## Memo on electron affinity, ionisation energy and surface energy of films that contain potassium

The table below lists the electron affinity, ionisation energy and surface energy of 7 films that contain potassium, which I calculated with LDA in VASP.

```
crystal        crystal structure    film  electron affinity (eV)  ionisation energy (eV)  surface energy (J/m²)
CsKO(110)           half-Heusler   7.0 Å                     1.6                     2.6                  0.309
K3Sb(110)                  Fm-3m  17.4 Å                     2.5                     2.9                  0.305
KNaH2(110)                P4/mmm  10.3 Å                     1.4                     3.9                  0.162
K2PtS2(010)                 Immm  10.3 Å                     4.1                     4.3                  0.629
KMo3S3(0001)              P6_3/m   4.4 Å                     4.2                     4.4                  1.233
K2Se3(110)                Cmc2_1  12.0 Å                     3.5                     4.4                  0.299
K2BrCl(11-20)               R-3m   8.8 Å                     1.8                     5.9                  0.322
```

Crystals with a larger electron affinity tend to have a higher surface energy as well, though not in every case. Not every crystal fits. Compared with CsKO(110), K2Se3(110) has a larger electron affinity (3.5 eV versus 1.6 eV) but a lower surface energy (0.299 J/m² versus 0.309 J/m²). KMo3S3(0001) has the highest surface energy in the table, at 1.233 J/m², and KNaH2(110) the lowest surface energy, at 0.162 J/m².